### Calculated surface energy and mean nearest-neighbour distance of films with (11-20) faces

Using UPET 0.3.1, I obtained the surface energy and mean nearest-neighbour distance of 10 films with (11-20) faces at the PET-MAD-S 1.6+D3(BJ) level. These calculated values are listed in the table.

```
crystal,crystal structure,film,surface energy (J/m²),mean nearest-neighbour distance (Å)
AlGa4As5(11-20),R3m,6.0 Å,0.906,2.4306
ScInCdO4(11-20),R3m,8.5 Å,1.308,2.0793
Zn2TeSe(11-20),P3m1,8.3 Å,0.436,2.4489
GaIn3N4(11-20),R3m,5.2 Å,1.698,2.0024
Sr2CaF6(11-20),P-3m1,7.9 Å,0.742,2.3540
ZnInAsSe(11-20),R3m,8.3 Å,0.599,2.4655
ZnCd2SeS2(11-20),P3m1,6.2 Å,0.608,2.3970
VAlC2(11-20),R3m,4.9 Å,2.293,1.8456
GaIn2SbAs2(11-20),P3m1,4.4 Å,0.586,2.5393
In2AsP(11-20),R3m,4.2 Å,0.646,2.5217
```

As a rule, though not without exception, a crystal with a higher surface energy has a smaller mean nearest-neighbour distance here. The trend breaks down for In2AsP(11-20) relative to Zn2TeSe(11-20). Its surface energy is higher, at 0.646 J/m² against 0.436 J/m², but its mean nearest-neighbour distance is larger, at 2.5217 Å against 2.4489 Å. The calculated surface energy is lowest for Zn2TeSe(11-20), with 0.436 J/m², and highest for VAlC2(11-20), with 2.293 J/m². The mean surface energy is 0.548 J/m² among the 3 crystals that contain selenium and 1.168 J/m² among those that do not.